### Summary of volume per atom, formation energy and band gap for crystals of space group C2/m

We calculated the volume per atom, formation energy and band gap of 18 crystals of space group C2/m with AM05, using SIESTA, and the results are given below.

| crystal | volume per atom (Å³) | formation energy (eV/atom) | band gap (eV) |
|---|---|---|---|
| InAgSb2 | 24.68 | 0.138 | 0.0 |
| Al2W3 | 15.30 | 0.009 | 0.0 |
| Zr4V4ReW3 | 16.97 | -0.152 | 0.0 |
| Ge4Te2SeS | 23.43 | -0.184 | 0.2 |
| Ta4Co7Cu | 12.28 | -0.231 | 0.0 |
| Sn4Te2SeS | 28.53 | -0.390 | 0.0 |
| Pb4Te2SeS | 30.71 | -0.498 | 0.6 |
| SrCaMg4Sb4 | 29.23 | -0.723 | 1.0 |
| ZrMo5N6 | 10.22 | -0.723 | 0.0 |
| Ba8Bi4NF | 37.80 | -1.345 | 0.8 |
| Na3In2Cl5 | 26.77 | -1.459 | 2.8 |
| ZrTaN2 | 11.06 | -1.717 | 0.0 |
| Na3Li2Cl5 | 20.65 | -1.887 | 5.4 |
| ZrHf5N6 | 11.48 | -2.046 | 0.0 |
| LaNbSn2O6 | 15.60 | -2.250 | 1.6 |
| Y2Si2O7 | 12.98 | -3.241 | 5.0 |
| ScTaO4 | 13.62 | -3.262 | 3.5 |
| YTaO4 | 15.13 | -3.274 | 3.7 |

The band gap varied without a steady direction along Ge4Te2SeS 0.2 eV, Sn4Te2SeS 0.0 eV, Pb4Te2SeS 0.6 eV, where only one element changed down its group. Crystals with a larger band gap mostly had a lower formation energy.

A counterexample was Pb4Te2SeS compared with ZrHf5N6. Its band gap of 0.6 eV exceeded the 0.0 eV of ZrHf5N6, but its formation energy of -0.498 eV/atom was higher than the -2.046 eV/atom of ZrHf5N6. Across the table, the 4 crystals that contain oxygen had a mean band gap of 3.5 eV, and the others one of 0.8 eV.